The table below holds calculated values of band gap and effective hole mass for 8 crystals that contain scandium. All of them come from PBE runs in CP2K 2026.2. We take the crystal structures from an earlier relaxation with PBEsol.

| crystal | structure | band gap (eV) | hole mass (mₑ) |
|---|---|---|---|
| ScHO2 | Pnma | 4.721 | 2.079 |
| YScTi2O7 | C2 | 3.765 | 1.670 |
| LaSc3O6 | P3m1 | 3.276 | 1.427 |
| YScAl2O6 | I-42m | 3.036 | 1.064 |
| ScAl2BiO6 | I-42m | 2.496 | 1.029 |
| ScIn2N3 | P-3m1 | 1.209 | 0.411 |
| Sr3Sc2S6 | I4/mmm | 1.170 | 0.584 |
| YScAlN3 | Imm2 | 0.522 | 0.385 |

The band gap peaks at 4.721 eV for ScHO2 and bottoms out at 0.522 eV for YScAlN3. In most pairs of crystals, the one with the larger band gap also has the larger effective hole mass. ScIn2N3 and Sr3Sc2S6 go against this tendency: ScIn2N3 has the larger band gap (1.209 eV against 1.170 eV), yet its effective hole mass is smaller (0.411 mₑ against 0.584 mₑ).